# Computed change in volume per atom, substitution energy and density of states near the Fermi level of point defects in crystals that contain gold

For 9 point defects in crystals that contain gold, the table reports change in volume per atom, substitution energy and density of states near the Fermi level. All entries come from PBE calculations run in Quantum ESPRESSO 7.5.

| crystal | crystal structure | defect | change in volume (%) | substitution energy (eV) | DOS within 0.4 eV of the Fermi level (states/eV per atom) |
|---|---|---|---|---|---|
| NaAu2 | cubic Laves | Pb-doped, cell of 24 atoms | 0.639 | 1.05 | 0.32 |
| Au | fcc | Co-doped, cell of 27 atoms | −1.096 | 0.92 | 0.46 |
| Zr2Au | I4/mmm | Ga-doped, cell of 27 atoms | −0.117 | 0.49 | 0.74 |
| YCu4Au | F-43m | Hf-doped, cell of 24 atoms | −1.722 | 0.47 | 0.48 |
| Au4PbBi | I-4m2 | Sb-doped, −0.8% biaxial strain in the (001) plane, cell of 24 atoms | −0.324 | 0.28 | 0.34 |
| AuSn | NiAs type | Sb-doped, cell of 32 atoms | 0.410 | 0.23 | 0.36 |
| CuAuSnBi | P3m1 | Sb-doped, cell of 36 atoms | 0.126 | 0.15 | 0.39 |
| InAu | P4/mmm | Li-doped, cell of 32 atoms | −0.083 | −0.62 | 0.33 |
| KAu5 | P6/mmm | Ba-doped, cell of 36 atoms | 0.504 | −1.41 | 0.25 |

Values of density of states near the Fermi level range from 0.25 states/eV per atom for Ba-doped KAu5 up to 0.74 states/eV per atom for Ga-doped Zr2Au. As a rule, though not always, the entries with a higher density of states near the Fermi level show a smaller change in volume per atom. For Ga-doped Zr2Au (density of states near the Fermi level 0.74 states/eV per atom, change in volume per atom −0.117 %) and Co-doped Au (density of states near the Fermi level 0.46 states/eV per atom, change in volume per atom −1.096 %), the tendency fails: the higher density of states near the Fermi level belongs to Ga-doped Zr2Au, yet its change in volume per atom is larger. Also against the trend: Sb-doped AuSn has a higher density of states near the Fermi level than Li-doped InAu (0.36 states/eV per atom vs. 0.33 states/eV per atom) but a larger change in volume per atom (0.410 % vs. −0.083 %).